The table lists the defect formation energy, maximum shift of a host atom and outward shift of the neighbours of 10 gallium vacancies, calculated with PBE in VASP.

```
crystal      crystal structure                                                defect  defect formation energy (eV)  max. shift of a host atom (Å)  mean outward shift of neighbours (Å)
Ga3SbAs2                  P3m1            Ga vacancy (site 2 of 6), cell of 35 atoms                           2.9                           0.28                                  -0.2
AlGaIn2P4                P-42m                          Ga vacancy, cell of 31 atoms                           4.5                           0.08                                   0.0
Al2Ga5As5P2                R3m            Ga vacancy (site 5 of 5), cell of 41 atoms                           3.9                           0.27                                  -0.1
Al3GaAsP3                 Pmm2                          Ga vacancy, cell of 31 atoms                           4.5                           0.05                                   0.0
ZnGa2Te4                   I-4            Ga vacancy (site 2 of 2), cell of 34 atoms                           2.0                           0.88                                  -0.5
GaIn2As2P                   Cm           Ga vacancy (next to 4 As), cell of 23 atoms                           3.2                           0.43                                  -0.2
GaAlAs2                    R3m                          Ga vacancy, cell of 27 atoms                           3.5                           0.23                                  -0.2
AlGaSbP                    R3m                          Ga vacancy, cell of 27 atoms                           1.6                           0.45                                  -0.3
AlGa3O6                     Cm            Ga vacancy (site 1 of 3), cell of 29 atoms                           9.0                           0.34                                   0.2
Ga2SbAs                   Pmm2  Ga vacancy (next to 3 As and 1 Sb), cell of 23 atoms                           2.5                           0.86                                  -0.3
```

There is a general tendency for the outward shift of the neighbours to be smaller in crystals where the maximum shift of a host atom is larger. An exception appears with the Ga vacancy in AlGa3O6, whose maximum shift of a host atom of 0.34 Å exceeds that of the Ga vacancy in GaAlAs2 (0.23 Å). Its outward shift of the neighbours, 0.2 Å, is nevertheless larger than that of the Ga vacancy in GaAlAs2, -0.2 Å. The 6 crystals that contain aluminium have a mean maximum shift of a host atom of 0.24 Å, the others one of 0.61 Å. The defects are neutral, and their energies are for atoms exchanged with the pure elements.